The following table gives calculated values for the electron affinity and ionisation energy of 10 sheets that contain tungsten. The calculations were carried out in CP2K with optB88-vdW.

<table>
<tr><th>crystal</th><th>form</th><th>electron affinity (eV)</th><th>ionisation energy (eV)</th></tr>
<tr><td>WTe2</td><td>3 layers</td><td>3.80</td><td>4.713</td></tr>
<tr><td>WMoTe4</td><td>single layer</td><td>3.90</td><td>4.899</td></tr>
<tr><td>W2Se3S</td><td>2 layers</td><td>3.77</td><td>4.996</td></tr>
<tr><td>WSe2</td><td>3 layers</td><td>3.91</td><td>5.121</td></tr>
<tr><td>WMoSe4</td><td>2 layers</td><td>4.05</td><td>5.304</td></tr>
<tr><td>W3Se4S2</td><td>single layer</td><td>3.71</td><td>5.344</td></tr>
<tr><td>WS2</td><td>turned 180°, S over W</td><td>4.11</td><td>5.525</td></tr>
<tr><td>WMoS4</td><td>single layer</td><td>4.38</td><td>6.087</td></tr>
<tr><td>WMoO4</td><td>single layer</td><td>5.78</td><td>6.867</td></tr>
<tr><td>WMoBr4O4</td><td>single layer</td><td>6.21</td><td>6.929</td></tr>
</table>

Among these crystals, the ionisation energy is highest for WMoBr4O4 and lowest for WTe2, with values of 6.929 eV and 4.713 eV respectively. The table suggests a connection between electron affinity and ionisation energy. Crystals with a larger electron affinity usually show a higher ionisation energy as well. The tendency does not hold for every pair. Compare WMoTe4 and W3Se4S2: WMoTe4 has the larger electron affinity (3.90 eV against 3.71 eV), while its ionisation energy is lower (4.899 eV against 5.344 eV). Averaged over the 5 crystals that contain molybdenum, the ionisation energy comes to 6.017 eV, compared with 5.140 eV for the others.